None of the values below were measured. The density, c-axis Drude plasma energy and basal-plane product of resistivity and mean free path of these 7 crystals of space group P6_3/mmc were calculated with PBEsol in the unnamed code.

```
crystal,density (g/cm³),c-axis Drude plasma energy (eV),basal-plane product of resistivity and mean free path (×10⁻¹⁶ Ω m²)
Ag,10.76,8.989,8.419
TaGe,9.81,5.593,13.338
Cd,8.94,8.998,9.714
LaIn2,7.54,3.806,22.562
LaSiGe,6.00,4.807,7.761
Sc2In,5.09,3.772,21.176
SrCuP,5.03,0.788,68.329
```

By and large, the higher the density, the higher the c-axis Drude plasma energy. The tendency has exceptions, among them Ag and Cd. Although the density of Ag is higher, at 10.76 g/cm³ against 8.94 g/cm³, its c-axis Drude plasma energy is lower: 8.989 eV against 8.998 eV. Looking at density alone, Ag leads with 10.76 g/cm³, and SrCuP trails with 5.03 g/cm³.